The density of states near the Fermi level, volume per atom and density shown here for 6 crystals that contain nitrogen come from PBE calculations run in GPAW 26.7.0. Unlike the other columns, the mean atomic mass comes directly from the formula.

```
crystal	mean atomic mass (u)	DOS within 0.2 eV of the Fermi level (states/eV per atom)	volume per atom (Å³)	density (g/cm³)
ScV2N2Cl (P-6m2)	35.1	0.749	12.52	4.648
Al2AsN (R3m)	35.7	0.161	16.36	3.625
Al4SbPN2 (P3m1)	36.1	0.206	16.42	3.649
TiNb2CN2 (I4mm)	45.6	0.412	10.58	7.160
ZrNb4N5 (Immm)	53.3	0.367	11.00	8.046
Hf2TiC2N (I4mm)	73.8	0.232	11.65	10.521
```

The highest density in the table belongs to Hf2TiC2N (10.521 g/cm³), the lowest to Al2AsN (3.625 g/cm³). The table shows a tendency for a higher mean atomic mass to go along with a higher density. Al2AsN and ScV2N2Cl go against this tendency. The mean atomic mass of Al2AsN is higher (35.7 u against 35.1 u), but its density is lower (3.625 g/cm³ against 4.648 g/cm³). More room per atom explains why Al2AsN is less dense than ScV2N2Cl even with heavier atoms. Its volume per atom is 16.36 Å³, compared with 12.52 Å³ for ScV2N2Cl, and density is mean atomic mass divided by volume per atom.